Table of density of states near the Fermi level, Fermi velocity and formation energy for crystals that contain palladium

All 8 crystals that contain palladium in the table were run through the unnamed code with PBEsol to obtain their density of states near the Fermi level, Fermi velocity and formation energy.

| crystal | structure | DOS within 0.2 eV of the Fermi level (states/eV per atom) | mean Fermi velocity (×10⁵ m/s) | formation energy (eV/atom) |
|---|---|---|---|---|
| LiMnPd2 | Heusler | 0.295 | 6.4 | −0.2786 |
| In2Pd | antifluorite | 0.374 | 11.7 | −0.4129 |
| MgPd | CsCl type | 0.430 | 7.8 | −0.6925 |
| PdPtW | Imm2 | 0.563 | 5.1 | −0.2719 |
| Pd2Mo | I4/mmm | 0.872 | 2.0 | 0.0265 |
| NiPdW2 | Pmmm | 0.949 | 3.4 | 0.0804 |
| PdRu3 | Cu3Au type | 1.157 | 5.2 | 0.2295 |
| CuPd3 | I4/mmm | 1.283 | 2.4 | −0.0499 |

PdRu3 has the highest formation energy of the set, 0.2295 eV/atom, while the lowest formation energy is that of MgPd, −0.6925 eV/atom. Set side by side, density of states near the Fermi level and formation energy mostly move in the same direction, a higher density of states near the Fermi level going with a higher formation energy. Compared with LiMnPd2, MgPd has a higher density of states near the Fermi level, 0.430 states/eV per atom against 0.295 states/eV per atom, and nevertheless a lower formation energy, −0.6925 eV/atom against −0.2786 eV/atom.